The table below lists the density, volume per atom and formation energy of 15 crystals that contain zinc, as calculated with PET-OMat-S+D3(BJ) in UPET. The mean atomic mass given in the table is not a result of the calculations but follows directly from the formula.

```
crystal             density (g/cm³)  volume per atom (Å³)  formation energy (eV/atom)  mean atomic mass (u)
Cs6ZnSnSe6 (Cm)               4.288                40.254                       -1.04                   104
CsZnAs (P-6m2)                4.965                30.456                       -0.39                    91
Zn2CdTe3 (P3m1)               5.723                30.270                       -0.36                   104
Zn3Hg3Te5S (P3m1)             6.757                30.064                       -0.23                   122
Zn5Te4Se (I-4)                5.630                27.025                       -0.43                    92
Zn3CdTe2Se2 (P3m1)            5.567                26.907                       -0.45                    90
Mg2Zn4Te3S3 (Cm)              4.396                24.838                       -0.73                    66
Zn6Te2Se3S (P3m1)             5.296                23.944                       -0.56                    76
Cu2ZnSnSe4 (I-42m)            5.694                22.858                       -0.34                    78
MgZn2CdS4 (P3m1)              3.814                21.536                       -0.96                    49
Zn3HgS4 (P3m1)                5.203                20.945                       -0.68                    66
ZnBeCdHgS4 (Cm)               5.167                20.713                       -0.63                    64
ZnCdNCl (P3m1)                4.726                19.962                       -0.20                    57
ZnS (wurtzite)                4.154                19.478                       -0.87                    49
MgZn2Si3N6 (Cm)               4.235                10.566                       -0.77                    27
```

The volume per atom ranges from 10.566 Å³ for MgZn2Si3N6 to 40.254 Å³ for Cs6ZnSnSe6. Crystals with a larger volume per atom tend, on the whole, to have a higher mean atomic mass as well. CsZnAs departs from this tendency. Its volume per atom is larger than that of Zn3Hg3Te5S (30.456 Å³ against 30.064 Å³), yet its mean atomic mass is lower (91 u against 122 u). A similar exception is presented by Mg2Zn4Te3S3 and Cu2ZnSnSe4. Of the two, Mg2Zn4Te3S3 has the larger volume per atom (24.838 Å³ and 22.858 Å³, respectively), while its mean atomic mass of 66 u is nonetheless lower than the value of 78 u obtained for Cu2ZnSnSe4. Separating out the 3 crystals that contain magnesium gives a mean volume per atom of 18.980 Å³ for this group and 26.073 Å³ for the others.